Band gap and mean nearest-neighbour distance for a set of crystals of space group P-42_1m

The following values of band gap and mean nearest-neighbour distance were calculated for 16 crystals of space group P-42_1m with PBE, using the unnamed plane-wave code. Unlike the other columns, the mean atomic mass follows directly from the formula.

| crystal | band gap (eV) | mean nearest-neighbour distance (Å) | mean atomic mass (u) |
|---|---|---|---|
| Sc2Si3N4O3 | 2.369 | 1.761 | 23 |
| WO3 | 1.271 | 1.797 | 58 |
| Y2Si3N4O3 | 2.838 | 1.804 | 31 |
| ZrSiO4 | 2.754 | 1.846 | 31 |
| AlGaSeO6 | 0.554 | 1.856 | 30 |
| AlGaWO6 | 1.379 | 1.916 | 42 |
| GeSnO4 | 0.705 | 1.945 | 43 |
| IrWO4 | 0.000 | 1.963 | 73 |
| TiWO4 | 0.000 | 1.975 | 49 |
| WMoO4 | 0.000 | 1.993 | 57 |
| HfWO4 | 0.000 | 2.007 | 71 |
| Ti2Sn3O10 | 1.509 | 2.007 | 41 |
| TaWO4 | 0.000 | 2.008 | 71 |
| NbWO4 | 0.000 | 2.010 | 57 |
| Li3PSe2S2 | 1.994 | 2.292 | 34 |
| Cu3Se2 | 0.000 | 2.463 | 70 |

Crystals that contain silicon, 3 in number, average a band gap of 2.654 eV. The rest average 0.570 eV. In most cases, a larger band gap goes with a lower mean atomic mass.

The tendency does not hold for Ti2Sn3O10 and AlGaSeO6. The band gap of Ti2Sn3O10 is larger, 1.509 eV against 0.554 eV, but its mean atomic mass, 41 u, is higher than that of AlGaSeO6, 30 u. Likewise, WO3 has a larger band gap than TiWO4 (1.271 eV and 0.000 eV, respectively), while the mean atomic mass of WO3 (58 u) is higher than that of TiWO4 (49 u). Band gaps calculated with PBE are usually smaller than measured ones.